Mean nearest-neighbour distance, density and formation energy of crystals that contain gold

I ran PET-OMAD-S calculations in UPET for 11 crystals that contain gold, and the table collects their mean nearest-neighbour distance, density and formation energy. Mean atomic masses are not from the calculations but from the formulas.

| crystal | mean nearest-neighbour distance (Å) | density (g/cm³) | formation energy (eV/atom) | mean atomic mass (u) |
|---|---|---|---|---|
| CuAu2PS4 (I-4) | 2.2117 | 6.74 | -0.10 | 77 |
| V3Au (Cu3Au type) | 2.6998 | 10.44 | 0.03 | 87 |
| ScAuSi (P-6m2) | 2.5951 | 8.68 | -0.84 | 90 |
| ScAuGe (P6_3mc) | 2.6580 | 9.59 | -0.80 | 105 |
| AuPdSiSb (P3m1) | 2.6087 | 9.88 | -0.17 | 113 |
| Au2SiSbP (Amm2) | 2.4226 | 9.03 | 0.21 | 115 |
| AgAuSn8 (C222) | 2.8534 | 8.39 | -0.06 | 125 |
| In2AuSb2 (P2/c) | 2.8682 | 9.06 | -0.05 | 134 |
| CuAu2Sn3 (P-3m1) | 2.6994 | 10.72 | -0.17 | 136 |
| In3Au2Sb (R3m) | 2.8373 | 9.94 | -0.17 | 143 |
| Ag3Au3Sn2 (P-6m2) | 2.9248 | 13.06 | -0.07 | 144 |

Sorting by mean atomic mass puts the crystals roughly, but not exactly, in order of rising mean nearest-neighbour distance. One exception is Au2SiSbP: its mean atomic mass is higher than that of V3Au (115 u against 87 u), yet its mean nearest-neighbour distance is smaller (2.4226 Å against 2.6998 Å). The largest mean nearest-neighbour distance in the table belongs to Ag3Au3Sn2 (2.9248 Å), the smallest to CuAu2PS4 (2.2117 Å).